Here are 17 crystals of four elements with their effective hole mass, volume per atom and effective electron mass. The values come from AM05 calculations run in SIESTA. Mean atomic mass is just worked out from the formula, so it isn't a computed result like the other columns.

| crystal | structure | hole mass (mₑ) | volume per atom (Å³) | electron mass (mₑ) | mean atomic mass (u) |
|---|---|---|---|---|---|
| AlGa2AsP2 | P3m1 | 0.22 | 21.437 | 0.1 | 50.5 |
| MgZn4HgO6 | Cm | 0.39 | 12.789 | 0.1 | 48.5 |
| Ti2GeSnO8 | Pmmm | 1.67 | 10.796 | 0.4 | 34.6 |
| LiInTeSe | I2_12_12_1 | 0.39 | 29.918 | 0.2 | 82.1 |
| Li2BiSbO6 | R3 | 3.49 | 12.364 | 0.4 | 44.1 |
| Mg4ZnSnO6 | P-3m1 | 1.62 | 10.569 | 0.8 | 31.4 |
| CsSnBr2Cl | Pmmm | 0.39 | 36.910 | 0.9 | 89.4 |
| MgZn6CdO8 | Pm | 0.64 | 12.474 | 0.2 | 41.1 |
| Al6GaAs6N | Cm | 0.21 | 20.856 | 0.1 | 49.7 |
| ZnCd3TeSe3 | Amm2 | 0.18 | 28.128 | 0.1 | 95.9 |
| Sc2TaNbO8 | Immm | 1.99 | 11.810 | 0.9 | 41.0 |
| Tl2BiAsCl8 | Immm | 0.58 | 33.373 | 0.5 | 81.4 |
| LiAlCd2Te4 | I-42m | 0.32 | 32.096 | 0.1 | 96.1 |
| La2ScAlO6 | P-6m2 | 2.10 | 14.257 | 1.0 | 44.6 |
| ZnCd3Te3Se | Amm2 | 0.17 | 31.109 | 0.1 | 108.0 |
| Al3Ga3Sb2As4 | Cm | 0.13 | 25.094 | 0.1 | 69.4 |
| SiGeSn2O8 | Cmm2 | 1.56 | 10.596 | 0.2 | 38.8 |

- Crystals with a larger effective electron mass mostly have a larger effective hole mass as well, though not in every case.
- CsSnBr2Cl doesn't fit that tendency. Its effective electron mass is larger than that of Ti2GeSnO8 (0.9 mₑ against 0.4 mₑ), yet its effective hole mass is smaller (0.39 mₑ against 1.67 mₑ).
- Li2BiSbO6 has the largest effective hole mass in the table (3.49 mₑ), and Al3Ga3Sb2As4 has the smallest effective hole mass (0.13 mₑ).